## Calculated maximum atomic spin moment and Fermi velocity for crystals that contain molybdenum

Below are the maximum atomic spin moment and Fermi velocity for 10 crystals that contain molybdenum. All values are my own calculations, done with r2SCAN in VASP 6.6.1. Structure relaxation was done earlier, with PBEsol.

| crystal | max. spin moment of an atom (μB) | mean Fermi velocity (×10⁵ m/s) |
|---|---|---|
| Co3Mo (Cu3Au type) | 0.503 | 3.033 |
| CoMoSi (half-Heusler) | 0.516 | 2.012 |
| VMoN2 (P3m1) | 0.659 | 2.645 |
| CoMo (WC type) | 1.046 | 3.957 |
| NiMoSi (half-Heusler) | 1.402 | 1.907 |
| Co2MoSi (Heusler) | 1.460 | 3.311 |
| AlCu2Mo (F-43m) | 1.736 | 4.116 |
| FeMoBiP (P3m1) | 1.879 | 3.059 |
| MnMoP2 (P-3m1) | 2.264 | 4.242 |
| CrMoN2 (R-3m) | 2.774 | 4.799 |

Sorting by maximum atomic spin moment roughly sorts by Fermi velocity too, since larger maximum atomic spin moments tend to come with higher Fermi velocities. An exception is NiMoSi: its maximum atomic spin moment is larger than that of Co3Mo (1.402 μB against 0.503 μB), yet its Fermi velocity is lower (1.907 ×10⁵ m/s against 3.033 ×10⁵ m/s). CrMoN2 has the highest Fermi velocity in the table, 4.799 ×10⁵ m/s, and NiMoSi has the lowest Fermi velocity, 1.907 ×10⁵ m/s.